# Table of calculated net spin moment per atom and formation energy for crystals of two elements

The net spin moment per atom and formation energy reported here for 6 crystals of two elements are calculated values. They were obtained with GPAW, using PBE. The mean atomic mass is not a calculated quantity. It follows directly from the chemical formula.

```
crystal	net moment per atom (μB)	formation energy (eV/atom)	mean atomic mass (u)
CoF3 (R-3c)	0.686	-1.70	29
FeP (Pnma)	0.000	-0.61	43
TiTe (zinc blende)	1.000	-0.16	88
NiPt (P2)	0.516	-0.05	127
Fe3Mo (Fm-3m)	1.467	0.05	66
CoRh (Fd-3m)	1.128	0.07	81
```

With 0.07 eV/atom, CoRh has the highest formation energy of all crystals in the table, whereas the formation energy of CoF3 is lowest, at -1.70 eV/atom. The net spin moments per atom and formation energies in the table are broadly correlated: crystals with a larger net spin moment per atom mostly show a higher formation energy. An exception to this trend is CoF3: its net spin moment per atom is larger than that of FeP (0.686 μB vs 0.000 μB), yet its formation energy is lower (-1.70 eV/atom vs -0.61 eV/atom).